### Computed minimum direct gap, static permittivity and electronic permittivity of crystals that contain copper

We calculate the minimum direct gap, static permittivity and electronic permittivity of 15 crystals that contain copper with r2SCAN+D3(BJ)-ATM, using the unnamed code, and collect the results in the table below.

| crystal | structure | minimum direct gap (eV) | static relative permittivity | electronic relative permittivity |
|---|---|---|---|---|
| CuScO2 | P6_3/mmc | 2.57 | 12.28 | 5.52 |
| K5CuSb2 | R-3m | 1.53 | 12.01 | 5.73 |
| LaCuO2 | P6_3/mmc | 2.76 | 11.96 | 4.58 |
| Ba2CuO2F | R-3m | 2.53 | 10.97 | 3.52 |
| YCuO2 | R-3m | 2.95 | 10.21 | 4.65 |
| YCuO2 | P6_3/mmc | 3.02 | 10.18 | 4.65 |
| AlCuSe2 | P6_3/mmc | 1.53 | 9.80 | 6.91 |
| GaCuO2 | R-3m | 2.23 | 9.79 | 5.49 |
| AlGaCu2O4 | R-3m | 2.69 | 9.38 | 5.37 |
| AlCuS2 | P6_3/mmc | 1.95 | 9.19 | 6.32 |
| AlCuO2 | P6_3/mmc | 2.82 | 9.03 | 5.27 |
| AlGaCu2S4 | I-42m | 1.36 | 8.77 | 6.58 |
| TaCuAg2Te4 | P-42m | 1.79 | 7.76 | 7.30 |
| VCu3S4 | P-43m | 1.55 | 7.34 | 6.98 |
| TaCu3S4 | P-43m | 2.53 | 6.24 | 5.95 |

The minimum direct gap spans from 1.36 eV for AlGaCu2S4 to 3.02 eV for YCuO2 (P6_3/mmc). The table shows a tendency for the electronic permittivity to decrease as the minimum direct gap increases. AlCuO2 departs from this tendency. Its minimum direct gap is larger than that of Ba2CuO2F (2.82 eV against 2.53 eV), but its electronic permittivity is higher (5.27 against 3.52). The minimum direct gap barely separates CuScO2 (2.57 eV) from Ba2CuO2F (2.53 eV), while the electronic permittivity does: 5.52 against 3.52. The 8 crystals that contain oxygen have a mean minimum direct gap of 2.70 eV, and the others have one of 1.75 eV.